This table holds band gap and volume per atom for 16 crystals of space group R3. The values come from r2SCAN calculations in the unnamed plane-wave code. The mean atomic mass is not a calculated result but follows from the formula.

| crystal | mean atomic mass (u) | band gap (eV) | volume per atom (Å³) |
|---|---|---|---|
| ZrHf3W2N6 | 89.87 | 0.00 | 11.322 |
| Al4CoPt3 | 94.01 | 0.00 | 13.919 |
| Al4Pt3Ir | 110.67 | 0.00 | 14.399 |
| Al3Co4Si | 43.10 | 0.00 | 11.425 |
| CrW3Mo2N6 | 73.29 | 0.00 | 9.726 |
| Al4NiPt3 | 93.98 | 0.00 | 13.969 |
| Hg6Se5S | 135.87 | 0.00 | 28.954 |
| Mg2HfGeSe6 | 77.36 | 0.23 | 23.496 |
| Sr2CaGa3Sn3H3 | 65.30 | 0.71 | 21.512 |
| AlIn2N3 | 49.77 | 1.01 | 13.699 |
| Li2NbBiO6 | 41.18 | 1.99 | 11.002 |
| LuGaIn2O6 | 57.03 | 2.74 | 12.086 |
| Zn4SiGe3O12 | 34.97 | 2.87 | 9.203 |
| AlInO3 | 37.96 | 3.09 | 10.803 |
| AlGa2N3 | 34.74 | 3.10 | 11.050 |
| ScAlGaBiO6 | 44.66 | 3.48 | 10.859 |

Where the band gap is larger, the mean atomic mass is mostly lower. Compare Mg2HfGeSe6 and Al3Co4Si: the band gap is 0.23 eV against 0.00 eV, the mean atomic mass 77.36 u against 43.10 u, so Mg2HfGeSe6 combines a larger band gap with a mean atomic mass that is higher. Mean band gap: 2.83 eV for the 5 crystals that contain oxygen, 0.46 eV for the rest.